Table of density of states near the Fermi level, substitution energy, distance to the site's neighbours and change in volume per atom for point defects in crystals that contain gallium

Below are the density of states near the Fermi level, substitution energy, distance to the site's neighbours and change in volume per atom of 10 point defects in crystals that contain gallium. The calculations used PBEsol as implemented in VASP.

<table>
<tr><th>crystal</th><th>crystal structure</th><th>defect</th><th>DOS within 0.4 eV of the Fermi level (states/eV per atom)</th><th>substitution energy (eV)</th><th>mean distance to neighbours (Å)</th><th>change in volume (%)</th></tr>
<tr><td>Al2GaCo2</td><td>P3m1</td><td>Zn-doped, cell of 30 atoms</td><td>0.741</td><td>0.976</td><td>2.40</td><td>−0.02</td></tr>
<tr><td>GaB5As3P3</td><td>P3m1</td><td>Zn-doped, cell of 36 atoms</td><td>0.060</td><td>0.493</td><td>2.26</td><td>2.82</td></tr>
<tr><td>GaW3</td><td>Pm-3n</td><td>Zn-doped, cell of 32 atoms</td><td>0.365</td><td>0.519</td><td>2.76</td><td>−0.12</td></tr>
<tr><td>AlGaAsN</td><td>R3m</td><td>Sn-doped, cell of 28 atoms</td><td>0.105</td><td>0.657</td><td>2.57</td><td>3.35</td></tr>
<tr><td>Ga2InBi2Sb</td><td>P3m1</td><td>Si-doped, cell of 24 atoms</td><td>0.155</td><td>0.927</td><td>2.74</td><td>0.47</td></tr>
<tr><td>Al2GaInSb4</td><td>P222</td><td>Ti-doped, cell of 32 atoms</td><td>0.451</td><td>0.050</td><td>2.86</td><td>0.13</td></tr>
<tr><td>YGa5Co</td><td>P4/mmm</td><td>Fe-doped, cell of 28 atoms</td><td>0.334</td><td>0.321</td><td>2.43</td><td>0.20</td></tr>
<tr><td>AlGa3PN3</td><td>P3m1</td><td>In-doped, cell of 32 atoms</td><td>0.064</td><td>0.721</td><td>2.16</td><td>1.90</td></tr>
<tr><td>Li2GaIr</td><td>F-43m</td><td>Si-doped, cell of 32 atoms</td><td>0.300</td><td>−0.676</td><td>2.50</td><td>−0.82</td></tr>
<tr><td>Ga2SbP</td><td>P3m1</td><td>Pb-doped, cell of 36 atoms</td><td>0.139</td><td>1.175</td><td>2.79</td><td>2.30</td></tr>
</table>

The density of states near the Fermi level ranges from 0.060 states/eV per atom for Zn-doped GaB5As3P3 to 0.741 states/eV per atom for Zn-doped Al2GaCo2. Compared pair by pair, the crystal whose density of states near the Fermi level is higher usually has the smaller change in volume per atom. Ti-doped Al2GaInSb4 and Si-doped Li2GaIr go against this tendency. Ti-doped Al2GaInSb4 has the higher density of states near the Fermi level (0.451 states/eV per atom against 0.300 states/eV per atom), yet its change in volume per atom is larger: 0.13 % against −0.82 %. The 3 crystals that contain phosphorus have a mean density of states near the Fermi level of 0.088 states/eV per atom, the others a mean of 0.350 states/eV per atom.